**Results on lattice parameter a and formation energy for crystals of space group Pmc2_1 that contain indium**

The table below lists lattice parameter a and formation energy for 8 crystals of space group Pmc2_1 that contain indium, all calculated at the PBEsol level with SIESTA.

\begin{tabular}{lrr}
\hline
crystal & a (Å) & formation energy (eV/atom) \\
\hline
InAlSb2 & 4.4858 & -0.091 \\
ZrHfIn2 & 4.1062 & -0.128 \\
AlInP2 & 4.0165 & -0.379 \\
InHgSnO4 & 3.3192 & -1.241 \\
InAlN2 & 3.3060 & -0.858 \\
InAgSnO4 & 3.2953 & -1.212 \\
LiInSnO4 & 3.2521 & -1.655 \\
InCuSnO4 & 3.2361 & -1.220 \\
\hline
\end{tabular}

Ranked by lattice parameter a, InAlSb2 stands at the top with 4.4858 Å and InCuSnO4 at the bottom with 3.2361 Å. In general, the formation energy is higher where the lattice parameter a is larger, with some exceptions. Against this trend, InHgSnO4 has a larger lattice parameter a than InAgSnO4 (3.3192 Å and 3.2953 Å), but its formation energy of -1.241 eV/atom is lower than the -1.212 eV/atom of InAgSnO4. Of the crystals listed, 4 contain oxygen. Their mean lattice parameter a is 3.2757 Å, while the remaining ones average 3.9786 Å.